Calculations with PBEsol in VASP give the volume per atom, transverse speed of sound and maximum zone-centre phonon frequency without LO shift of the 13 crystals that contain strontium collected in the table.

| crystal | structure | volume per atom (Å³) | transverse speed of sound (km/s) | max. phonon at Γ, no LO shift (cm⁻¹) |
|---|---|---|---|---|
| Sr2ScNbO6 | Amm2 | 13.3 | 3.67 | 783.6 |
| Sr6TiO8 | Fm-3m | 16.6 | 3.61 | 537.4 |
| Sr6HfO8 | Fm-3m | 17.1 | 3.31 | 574.8 |
| SrGa2Ir3 | P6/mmm | 17.5 | 2.50 | 274.7 |
| SrRh2 | cubic Laves | 18.5 | 2.26 | 226.1 |
| SrZrO2 | R3m | 18.7 | 2.75 | 536.4 |
| SrAg2S2 | P-3m1 | 21.3 | 2.15 | 260.6 |
| SrAsH | R3m | 21.4 | 2.29 | 1868.8 |
| SrSi2 | CdI2 type | 22.8 | 3.18 | 414.8 |
| SrSi2 | P4_332 | 22.8 | 3.02 | 419.6 |
| SrAl2As2 | P6_3/mmc | 24.4 | 3.12 | 413.1 |
| BaSrIN | R3m | 28.5 | 2.03 | 345.6 |
| NaSrSb | half-Heusler | 36.1 | 1.97 | 141.4 |

Of all the crystals listed, Sr2ScNbO6 has the highest transverse speed of sound (3.67 km/s) and NaSrSb the lowest (1.97 km/s). There is a tendency for maximum zone-centre phonon frequency without LO shift and transverse speed of sound to go together: a higher maximum zone-centre phonon frequency without LO shift generally comes with a higher transverse speed of sound. An exception is SrAsH: its maximum zone-centre phonon frequency without LO shift is higher than that of SrSi2 (CdI2 type) (1868.8 cm⁻¹ against 414.8 cm⁻¹), yet its transverse speed of sound is lower (2.29 km/s against 3.18 km/s). Sr6TiO8 and SrZrO2 have nearly the same maximum zone-centre phonon frequency without LO shift (537.4 cm⁻¹ and 536.4 cm⁻¹), but clearly different transverse speed of sound (3.61 km/s and 2.75 km/s).